Calculated electron affinity, ionisation energy and band gap for sheets that contain sulfur

The table covers 9 sheets that contain sulfur. For each one it lists the electron affinity, ionisation energy and band gap, as calculated in GPAW with LDA. The structures used here had already been relaxed with another method, rev-vdW-DF2.

```
crystal            form  electron affinity (eV)  ionisation energy (eV)  band gap (eV)
PtSnS4         3 layers                     5.4                   6.165            0.8
WS2            2 layers                     4.2                   5.580            1.4
MnSnP2S6       2 layers                     4.7                   5.594            0.8
PtSnSe2S2      2 layers                     5.0                   5.652            0.6
PdS2           3 layers                     5.0                   5.295            0.3
SnPS3      single layer                     4.2                   5.803            1.6
CrGaS2Br2      2 layers                     5.7                   5.966            0.2
Ge4TeSeS2  single layer                     3.6                   4.754            1.1
CdSnP2S6   single layer                     3.9                   5.811            1.9
```

If we sort the table by electron affinity, CrGaS2Br2 comes out on top with 5.7 eV and Ge4TeSeS2 at the bottom with 3.6 eV. Compare band gap and electron affinity and you find that the larger the band gap, the smaller the electron affinity, in most but not all cases. The tendency does not hold everywhere. Take SnPS3 and Ge4TeSeS2: SnPS3 has the larger band gap, 1.6 eV against 1.1 eV, but its electron affinity of 4.2 eV is larger than the 3.6 eV of Ge4TeSeS2.